Listed below are the maximum shift of a host atom, outward shift of the neighbours and maximum gap near the Fermi level of 10 selenium vacancies, as calculated in VASP 6.6.1 with PBE.

```
crystal,crystal structure,defect,max. shift of a host atom (Å),mean outward shift of neighbours (Å),max. gap near the Fermi level (eV)
Bi2SeO2,I4/mmm,"Se vacancy, cell of 24 atoms",0.0,0.01,0.53
PtSe2,–,"Se vacancy, sheet, cell of 35 atoms",0.1,-0.01,0.63
BiSbTe2Se,–,"Se vacancy (next to 1 Bi and 2 Sb), sheet, cell of 19 atoms",0.1,0.00,0.54
SnSe2,–,"Se vacancy, sheet, cell of 35 atoms",0.3,0.33,0.66
ZnCdTeSe,P3m1,"Se vacancy, cell of 35 atoms",0.7,-0.29,1.04
Zn2SeS,P-4m2,"Se vacancy, cell of 31 atoms",0.7,-0.14,1.68
Zn5Se4S,R3m,"Se vacancy (site 1 of 4), cell of 29 atoms",0.7,-0.17,1.31
GaTlSeS,–,"Se vacancy, sheet, cell of 35 atoms",0.9,-0.24,0.81
MgZnSe2,P6_3mc,"Se vacancy (next to 1 Mg and 3 Zn), cell of 31 atoms",0.9,-0.07,1.23
CdSe,wurtzite,"Se vacancy, cell of 35 atoms",1.1,-0.32,1.10
```

A tendency can be observed for the maximum gap near the Fermi level to be larger in crystals whose maximum shift of a host atom is larger, though not without exceptions. The Se vacancy in CdSe departs from this tendency: its maximum shift of a host atom is larger than that of the Se vacancy in Zn2SeS (1.1 Å against 0.7 Å), yet its maximum gap near the Fermi level is smaller (1.10 eV against 1.68 eV). A mean maximum gap near the Fermi level of 1.31 eV is found for the 4 crystals that contain zinc, compared with 0.71 eV for the rest of the table. Of the crystals in the table, the Se vacancy in Zn2SeS has the largest maximum gap near the Fermi level (1.68 eV) and the Se vacancy in Bi2SeO2 the smallest (0.53 eV).